## Table of density of states near the Fermi level, mean nearest-neighbour distance and energy above the bulk for single layers

Each of the 7 single layers below is given with its density of states near the Fermi level, mean nearest-neighbour distance and energy above the bulk. These were calculated with PBE+D3(BJ) in Quantum ESPRESSO.

| crystal | DOS within 0.2 eV of the Fermi level (states/eV per atom) | mean nearest-neighbour distance (Å) | energy above the bulk (J/m²) |
|---|---|---|---|
| Ca2CuBr2O2 | 0.119 | 2.39 | 0.344 |
| GeSe2 | 0.297 | 2.57 | 0.393 |
| Bi3Se4 | 0.332 | 2.90 | 0.398 |
| Al2CuS4 | 0.355 | 2.25 | 0.801 |
| SiTe2 | 0.441 | 2.71 | 0.423 |
| Sn2Pb2Se3S3 | 0.570 | 2.69 | 0.423 |
| CuSe | 0.634 | 2.44 | 0.785 |

A higher density of states near the Fermi level goes with a higher energy above the bulk in most cases here. An exception is Sn2Pb2Se3S3. It has a higher density of states near the Fermi level than Al2CuS4 (0.570 states/eV per atom and 0.355 states/eV per atom), yet a lower energy above the bulk (0.423 J/m² and 0.801 J/m²).